**Crystals that contain nitrogen: minimum direct gaps**

For 8 crystals that contain nitrogen, the table gives minimum direct gaps as calculated with rev-vdW-DF2 in CP2K. The crystal structures were relaxed beforehand with another method, PBEsol. Mean atomic masses are taken from the formula and are not results of the calculations.

| crystal | structure | mean atomic mass (u) | minimum direct gap (eV) |
|---|---|---|---|
| Al7GaN8 | Pmm2 | 23.17 | 3.31 |
| ScAlGa2N4 | Cmmm | 33.43 | 0.31 |
| Nb3Al3N8 | Pm | 33.69 | 2.02 |
| Sc2AlInN4 | P2/m | 35.97 | 1.52 |
| Y2ScAlN4 | Cmmm | 38.22 | 0.37 |
| InAlN2 | I-42d | 42.45 | 1.44 |
| Y3Ge6N11 | P4bm | 42.83 | 2.81 |
| ScInN2 | C2/m | 46.95 | 1.16 |

With 3.31 eV, Al7GaN8 has the largest minimum direct gap in the table, while ScAlGa2N4 has the smallest, 0.31 eV. In this table the mean atomic mass and the minimum direct gap show no clear relation.

Taking the 4 crystals that contain scandium as one group, their mean minimum direct gap is 0.84 eV, against 2.40 eV for the rest. With a mean atomic mass of 33.43 u and 33.69 u, ScAlGa2N4 and Nb3Al3N8 are close, but their minimum direct gap differs clearly, 0.31 eV against 2.02 eV.